## Crystals that contain iodine: calculated density, elastic constant C11 and elastic constant C12

For each of 8 crystals that contain iodine, the workflow calculated the density, elastic constant C11 and elastic constant C12 with SevenNet-0, using SevenNet 0.13.0. The results are collected in the following table.

| crystal | density (g/cm³) | C11 (GPa) | C12 (GPa) |
|---|---|---|---|
| Cu2ICl (P3m1) | 5.07 | 60 | 40.46 |
| BaPbI2F2 (R-3m) | 5.24 | 49 | 29.44 |
| Hg2BiI (P3m1) | 8.58 | 15 | 23.70 |
| KIF2 (R-3m) | 3.48 | 10 | 22.15 |
| Cs6IBrO2 (P4/mmm) | 4.23 | 27 | 10.00 |
| K6IBrO2 (P4/mmm) | 2.60 | 40 | 9.67 |
| KGeI2Br (P4/mmm) | 3.82 | 42 | 5.91 |
| K2IBr (P4/mmm) | 3.22 | 33 | 5.52 |

For most pairs of crystals in the table, the one whose elastic constant C12 is higher also has the higher density. One exception is Cu2ICl compared with Hg2BiI. Although the elastic constant C12 of Cu2ICl is higher, at 40.46 GPa against 23.70 GPa, its density of 5.07 g/cm³ is lower than the 8.58 g/cm³ of Hg2BiI. The 4 crystals that contain potassium have a mean density of 3.28 g/cm³, while the remaining crystals average 5.78 g/cm³. The highest density in this set belongs to Hg2BiI (8.58 g/cm³), and the lowest density belongs to K6IBrO2 (2.60 g/cm³).